Work function and mean nearest-neighbour distance computed for a set of films that contain cobalt

We report the work function and mean nearest-neighbour distance of 9 films that contain cobalt. All values were computed with LDA in SIESTA.

```
crystal	crystal structure	film	work function (eV)	mean nearest-neighbour distance (Å)
Co2PdRe3B3(100)	–	8 Å, Pd at the surface	5.392	2.1332
Co2PtRe3B3(100)	–	8 Å, Pt at the surface	5.562	2.1423
Co2AuRe3B3(100)	–	8 Å, Au at the surface	5.412	2.1483
CoNiSi2(010)	Pmn2_1	5.2 Å	5.018	2.2501
FeCoSi4(110)	–	8 Å, Co at the surface	4.916	2.2749
Ga6Co4Cu5(110)	–	10 Å, Co at the surface	4.670	2.3164
FeCo(010)	–	12 Å, Fe at the surface	4.917	2.3695
Fe4Co(001)	I4/mmm	7.0 Å	3.815	2.3805
AlCo(110)	CsCl type	5.9 Å	4.904	2.3910
```

Among these crystals, the work function is largest for Co2PtRe3B3(100) (5.562 eV). It is smallest for Fe4Co(001) (3.815 eV). Crystals with a larger work function tend to have a smaller mean nearest-neighbour distance. The trend is not strict. Compare Co2PtRe3B3(100) with Co2PdRe3B3(100). The work function is larger for Co2PtRe3B3(100) (5.562 eV against 5.392 eV). The mean nearest-neighbour distance is larger for Co2PtRe3B3(100) (2.1423 Å against 2.1332 Å). We separate the 3 crystals that contain rhenium from the rest. Their mean work function is 5.455 eV, against 4.707 eV for the others.